For 8 crystals of space group P-4m2 I calculated the band gaps with PBE, using SIESTA. The results are in the table below. The crystal structures were relaxed with PBEsol before these calculations. The mean atomic mass is not a calculated result. It follows from the formula.

| crystal | mean atomic mass (u) | band gap (eV) |
|---|---|---|
| InAlN2 | 42.45 | 1.309 |
| MnCoNi3Pd3 | 76.15 | 0.000 |
| ZrHfO4 | 55.62 | 4.225 |
| Zr2HfTiO8 | 44.73 | 2.335 |
| Ti3Co8Mo | 59.25 | 0.000 |
| RbYCdN2 | 62.96 | 0.218 |
| HfSi3C4 | 38.85 | 0.612 |
| Zr2CuAuSi4 | 69.41 | 0.000 |

Mean band gap: 2.391 eV for the 3 crystals that contain hafnium, 0.305 eV for all others. I see a general tendency for a higher mean atomic mass to go with a smaller band gap. ZrHfO4 does not fit the trend. Compared with HfSi3C4, its mean atomic mass is higher (55.62 u against 38.85 u), while its band gap is larger (4.225 eV against 0.612 eV).